Notes on maximum zone-centre phonon frequency without LO shift, mean nearest-neighbour distance and minimum optical phonon frequency in crystals that contain scandium

For each of 11 crystals that contain scandium, the maximum zone-centre phonon frequency without LO shift, mean nearest-neighbour distance and minimum optical phonon frequency were calculated with PET-OMat-S, using UPET, and are entered in the table.

```
crystal,structure,"max. phonon at Γ, no LO shift (cm⁻¹)",mean nearest-neighbour distance (Å),min. optical phonon at Γ (cm⁻¹)
Sc2ZnIr,Heusler,250,2.839,90.2
La3Sc3Tl2C2,P-4m2,495,2.598,-231.2
Y2ScAsN4,Pmm2,522,2.210,-345.0
Sc3Ga2N5,C2/m,602,2.135,-52.2
Sc2InN3,I-4m2,604,2.127,124.3
YSc7N8,C2/m,625,2.242,135.9
YSc6AlN8,C2/m,640,2.187,-154.0
Sc2AlGaN4,C2/m,641,2.138,133.9
Sc2AlIn3N6,P31m,645,2.038,124.5
ScAl2B2N5,R3m,1121,1.725,-25.4
LaScH4,R-3m,1194,2.150,117.7
```

Most crystals with a larger mean nearest-neighbour distance have a lower maximum zone-centre phonon frequency without LO shift, but the trend is not strict. YSc6AlN8 goes against this: its mean nearest-neighbour distance is larger than that of Sc3Ga2N5 (2.187 Å against 2.135 Å), yet its maximum zone-centre phonon frequency without LO shift of 640 cm⁻¹ is higher than the 602 cm⁻¹ of Sc3Ga2N5. Any negative frequency in the table above is an imaginary mode, so the structure is not stable as it stands.